### Project table of films that contain iron with surface energy and mean nearest-neighbour distance

This table holds the surface energy and mean nearest-neighbour distance for 14 films that contain iron. None of it is measured: the numbers were computed with MACE-MPA-0, using MACE 0.3.16.

| crystal | crystal structure | film | surface energy (J/m²) | mean nearest-neighbour distance (Å) |
|---|---|---|---|---|
| MnFe(11-20) | R-3m | 6.1 Å | 2.94 | 2.4555 |
| FeCoB(110) | Fmmm | 3.5 Å | 2.62 | 2.0049 |
| FeCo2Ni2(100) | C2/m | 3.5 Å | 2.44 | 2.4245 |
| FeNiB2(010) | Pmc2_1 | 7.9 Å | 2.29 | 1.9138 |
| MnFe3NiPt(110) | P4mm | 7.2 Å | 2.27 | 2.4807 |
| MnFeCo2(010) | Imm2 | 6.0 Å | 2.19 | 2.4209 |
| FePt(110) | P4/mmm | 11.4 Å | 2.05 | 2.6708 |
| Fe3Ni2Pt(100) | Pmma | 3.6 Å | 2.03 | 2.4473 |
| FeNi3(111) | Cu3Au type | 4.0 Å | 1.85 | 2.4405 |
| FeB2(100) | Pnma | 4.8 Å | 1.82 | 1.7803 |
| FePd(10-10) | R-3m | 3.9 Å | 1.63 | 2.5318 |
| FeCoSi4(11-20) | R-3m | 7.5 Å | 1.54 | 2.2872 |
| LiFeAs(100) | P4/nmm | 9.3 Å | 1.01 | 2.4383 |
| FeTeS(010) | P2_1/c | 8.9 Å | 0.29 | 2.3224 |

- The surface energy ranges from 0.29 J/m² for FeTeS(010) up to 2.94 J/m² for MnFe(11-20).
- We see no clear connection between the surface energy and the mean nearest-neighbour distance in these crystals.
- FeNi3(111) and FeB2(100) have nearly the same surface energy, 1.85 J/m² and 1.82 J/m², but clearly different values of the mean nearest-neighbour distance, 2.4405 Å and 1.7803 Å.
- If we take only the 3 crystals that contain manganese, the surface energy averages 2.47 J/m². Over the remaining crystals it averages 1.78 J/m².